## Calculated distance to the site's neighbours and maximum atomic spin moment: point defects in crystals that contain calcium

This table covers 10 point defects in crystals that contain calcium. For each crystal it gives distance to the site's neighbours and maximum atomic spin moment, as calculated with PBEsol in the unnamed code.

```
crystal,crystal structure,defect,mean distance to neighbours (Å),max. spin moment of an atom (μB)
SrCaSb,I4/mmm,"Pb-doped, cell of 30 atoms",3.3709,0.031
CaO,rock salt,6.25% Ge,2.6450,0.791
CaFe2As2,I4/mmm,25% Mn,2.3115,1.315
CaZnNiP2,I-4m2,"Fe-doped, cell of 25 atoms",2.2783,1.121
CaAl2O4,P2_1/m,3.12% P,2.2352,0.360
CaSeO4,I4_1/a,"F-doped, cell of 24 atoms",2.2047,0.164
Ca2SiO4,I4/mmm,"Sb-doped, cell of 35 atoms",2.0355,0.204
Ca2SnO4,Pbam,"V-doped, cell of 28 atoms",1.9897,0.794
CaV2O5,Pmmn,"N-doped, cell of 32 atoms",1.6047,0.733
CaCO3,R-3c,"N-doped, cell of 40 atoms",1.3069,0.334
```

The distance to the site's neighbours is largest for Pb-doped SrCaSb (3.3709 Å). It is smallest for N-doped CaCO3 (1.3069 Å). The distance to the site's neighbours does not follow the maximum atomic spin moment in any clear way here. The mean distance to the site's neighbours is 2.0031 Å for crystals that contain oxygen. There are 7 of them. The remaining crystals average 2.6536 Å.